## Calculated density of states near the Fermi level, density and formation energy for crystals that contain nitrogen

For 15 crystals that contain nitrogen we have calculated the density of states near the Fermi level, density and formation energy with PBEsol, using GPAW 26.7.0, and the results are collected in the following table.

| crystal | structure | DOS within 0.2 eV of the Fermi level (states/eV per atom) | density (g/cm³) | formation energy (eV/atom) |
|---|---|---|---|---|
| ZrV3N4 | I4/mmm | 0.84 | 6.60 | -1.23 |
| MoN | I4/mmm | 0.45 | 8.02 | -0.28 |
| VWN | P4/nmm | 0.44 | 12.62 | -0.47 |
| WMoN2 | P-3m1 | 0.44 | 12.98 | -0.51 |
| TaVCN | R3m | 0.42 | 10.86 | -0.86 |
| Ti2TaNb2N5 | C2/m | 0.42 | 8.81 | -1.48 |
| Zr2TiN3 | P-3m1 | 0.34 | 6.89 | -1.91 |
| ZrTaCN | P4/mmm | 0.32 | 10.85 | -1.13 |
| ZrHfN2 | P4/nmm | 0.30 | 10.67 | -1.93 |
| Zr2CN | R-3m | 0.25 | 7.08 | -1.50 |
| Nb2MoCN2 | P3m1 | 0.24 | 8.50 | -0.92 |
| TiWN2 | P-6m2 | 0.22 | 11.19 | -1.19 |
| ZrHf2C2N | P-3m1 | 0.17 | 11.05 | -1.33 |
| Hf2TeN2 | P-3m1 | 0.12 | 10.61 | -1.51 |
| MgSi2GeN4 | I-4 | 0.08 | 3.80 | -0.70 |

For these crystals, knowing the formation energy tells us little about the density, since the two are not clearly related here. A similar formation energy does not guarantee a similar density. For Zr2TiN3 and ZrHfN2 the formation energy is -1.91 eV/atom and -1.93 eV/atom, but the density is 6.89 g/cm³ and 10.67 g/cm³.